# Density of states near the Fermi level, mean nearest-neighbour distance and density of crystals that contain carbon

Calculations with MS-B86bl in VASP 6.6.1 give the density of states near the Fermi level, mean nearest-neighbour distance and density for the 6 crystals that contain carbon in the table below. Calculations of this kind do not tell us whether all of these crystals can actually be made. Some of them exist only on paper.

```
crystal   structure  DOS within 0.2 eV of the Fermi level (states/eV per atom)  mean nearest-neighbour distance (Å)  density (g/cm³)
Y6Al2C        Fm-3m                                                       0.69                                2.627            4.296
HfTaVC3        Imm2                                                       0.38                                2.185           11.374
HfTaMoC3       Imm2                                                       0.37                                2.223           12.141
HfTaWC3        Imm2                                                       0.33                                2.219           14.357
TaC       rock salt                                                       0.30                                2.230           14.451
HfTaNbC3       Imm2                                                       0.29                                2.246           11.747
```

The density of states near the Fermi level is highest for Y6Al2C, at 0.69 states/eV per atom, and lowest for HfTaNbC3, at 0.29 states/eV per atom. As a rule of thumb, a higher density of states near the Fermi level goes with a lower density in this table, with some exceptions. HfTaWC3 and HfTaNbC3 go against the tendency. Although the density of states near the Fermi level of HfTaWC3 is higher (0.33 states/eV per atom versus 0.29 states/eV per atom), its density is higher than that of HfTaNbC3 (14.357 g/cm³ versus 11.747 g/cm³).